The following table contains calculated values of density of states near the Fermi level and Fermi velocity for 6 crystals of the CdI2 type. The calculations were carried out in Quantum ESPRESSO 7.5 with PBE. Before these calculations, the crystal structures had been relaxed with PBEsol. Unlike the other values, the mean atomic mass is not a calculated result. It is taken from the formula.

| crystal | mean atomic mass (u) | DOS within 0.2 eV of the Fermi level (states/eV per atom) | mean Fermi velocity (×10⁵ m/s) |
|---|---|---|---|
| Al2Cu | 39 | 0.244 | 10.068 |
| Nb2Si | 71 | 0.520 | 5.748 |
| Nb2Ge | 86 | 0.571 | 5.029 |
| Ta2Mo | 153 | 0.946 | 4.569 |
| Co2Cu | 60 | 0.681 | 4.032 |
| Nb2C | 66 | 0.464 | 3.010 |

A higher density of states near the Fermi level mostly goes with a higher mean atomic mass in this table, but not in every case. An exception to this tendency is formed by Co2Cu and Nb2Si. The density of states near the Fermi level of Co2Cu is higher (0.681 states/eV per atom against 0.520 states/eV per atom), yet its mean atomic mass (60 u) is lower than that of Nb2Si (71 u). The lowest density of states near the Fermi level in this set, 0.244 states/eV per atom, belongs to Al2Cu, and the highest density of states near the Fermi level, 0.946 states/eV per atom, belongs to Ta2Mo. The series Nb2C 0.464 states/eV per atom, Nb2Si 0.520 states/eV per atom, Nb2Ge 0.571 states/eV per atom shows what happens when one element is moved down its group of the periodic table: the density of states near the Fermi level increases at every step.